## Crystals that contain oxygen and their band gaps

For 12 crystals that contain oxygen, this entry gives band gaps as obtained from MS2 calculations in VASP 6.6.1. All structures were first relaxed with PBEsol. Unlike the other columns, the mean atomic mass requires no calculation beyond the formula.

\begin{tabular}{lrrr}
\hline
crystal & structure & band gap (eV) & mean atomic mass (u) \\
\hline
InHgO & Cmme & 0.000 & 110 \\
Cs2PbO3 & Cmcm & 1.977 & 87 \\
HfO2 & rutile & 4.167 & 70 \\
LuVO4 & I4\_1/a & 2.827 & 48 \\
LaCrO3 & cubic perovskite & 1.234 & 48 \\
La2ScFeO6 & P4/mmm & 0.000 & 47 \\
K2TaNbO6 & P4/mmm & 1.782 & 45 \\
MnGa2SnO6 & P-6m2 & 0.000 & 41 \\
Ge3SnO8 & P2 & 1.969 & 39 \\
Ga2O3 & R-3c & 2.889 & 37 \\
CaTi2SnO6 & Fm-3m & 1.581 & 35 \\
ZrSiO4 & P2 & 5.002 & 31 \\
\hline
\end{tabular}

The band gap gives little guide to the mean atomic mass here.